All entries are calculated values: the band gap, surface energy and work function of 10 films that contain tin, computed with r2SCAN using GPAW 26.7.0.

| crystal | crystal structure | film | band gap (eV) | surface energy (J/m²) | work function (eV) |
|---|---|---|---|---|---|
| AuSnAs(100) | C2 | 13.3 Å | 0.00 | 0.5 | 4.973 |
| CuAg2Sn(010) | P2_1/m | 9.1 Å | 0.00 | 0.7 | 4.540 |
| AuSn(110) | CsCl type | 7.4 Å | 0.00 | 0.4 | 4.471 |
| PdSn(100) | Pnma | 12.2 Å | 0.00 | 1.3 | 4.457 |
| Ag3Sn(100) | Pmmn | 7.2 Å | 0.00 | 0.7 | 4.449 |
| LiPd2Sn(110) | Heusler | 8.9 Å | 0.00 | 1.0 | 4.265 |
| SnPb2Se3(100) | I4/mmm | 6.4 Å | 0.00 | 0.5 | 4.203 |
| LiCdPtSn(110) | F-43m | 4.6 Å | 0.00 | 0.7 | 4.144 |
| ScSn3(0001) | P6_3/mmc | 8.4 Å | 0.00 | 0.4 | 3.867 |
| SnC(11-20) | R-3m | 3.5 Å | 0.00 | 0.6 | 3.666 |

No clear relation between surface energy and work function is apparent in this table.